Comparison of films that contain aluminium by mean nearest-neighbour distance, band gap and density of states near the Fermi level

Below are the mean nearest-neighbour distance, band gap and density of states near the Fermi level of 11 films that contain aluminium, obtained from r2SCAN+rVV10 calculations in the unnamed plane-wave code.

| crystal | crystal structure | film | mean nearest-neighbour distance (Å) | band gap (eV) | DOS within 0.2 eV of the Fermi level (states/eV per atom) |
|---|---|---|---|---|---|
| ScAl2GaP4(110) | P4/mmm | 10.3 Å | 2.4753 | 0.00 | 0.3 |
| Al5CoCu(100) | – | 9 Å, Cu at the surface | 2.4755 | 0.00 | 0.3 |
| Al3NiPt(11-20) | P3m1 | 6.2 Å | 2.4442 | 0.00 | 0.4 |
| Al6Co(100) | – | 9 Å, Al at the surface | 2.4484 | 0.00 | 0.4 |
| Al6CoNi3Ru2(010) | Cmmm | 12.5 Å | 2.4480 | 0.00 | 0.4 |
| Nb2Al3Cu(10-10) | P6_3/mmc | 13.3 Å | 2.5999 | 0.00 | 0.4 |
| Al4CoIr2(0001) | R-3m | 6.6 Å | 2.4680 | 0.00 | 0.5 |
| AlNi(10-10) | R-3m | 3.9 Å | 2.3685 | 0.00 | 0.6 |
| Ti3Al2Mo(10-10) | P-3m1 | 11.6 Å | 2.6682 | 0.00 | 0.6 |
| Al3Ni2(11-20) | P-3m1 | 4.0 Å | 2.3988 | 0.00 | 0.7 |
| ThAl2(11-20) | P6/mmm | 6.6 Å | 2.7960 | 0.00 | 0.9 |

Across the table, the mean nearest-neighbour distance varies without evident dependence on the density of states near the Fermi level. ThAl2(11-20) has the largest mean nearest-neighbour distance in the table, at 2.7960 Å, and AlNi(10-10) the smallest, at 2.3685 Å.